**Table of minimum direct gaps across crystals that contain rubidium**

For 8 crystals that contain rubidium we calculated the minimum direct gaps with LDA, using GPAW. The results are collected in the table below. Keep in mind that the geometries come from an earlier relaxation with PBE. Note for newcomers: the mean atomic mass column comes from the chemical formula, not from the calculations.

| crystal | structure | mean atomic mass (u) | minimum direct gap (eV) |
|---|---|---|---|
| Rb2SnBr6 | Fm-3m | 85 | 1.1 |
| Rb2SnCl6 | Fm-3m | 56 | 2.3 |
| CsRbSn2Br6 | P4/mmm | 94 | 0.6 |
| Rb2As3 | Fmmm | 79 | 0.3 |
| Rb5H4Cl | I4/mmm | 47 | 2.5 |
| Rb2SnF6 | P-3 | 45 | 5.0 |
| Rb2O | R-3m | 62 | 0.5 |
| Rb2TiCl6 | Fm-3m | 48 | 2.1 |

In most rows, a higher mean atomic mass is paired with a smaller minimum direct gap. Treat this as a tendency, not a rule. Rb2SnBr6 and Rb2O go against this tendency. The mean atomic mass of Rb2SnBr6 (85 u) is higher than that of Rb2O (62 u), yet its minimum direct gap (1.1 eV) is larger than the minimum direct gap of Rb2O (0.5 eV). The largest minimum direct gap in the table belongs to Rb2SnF6, and the smallest minimum direct gap belongs to Rb2As3.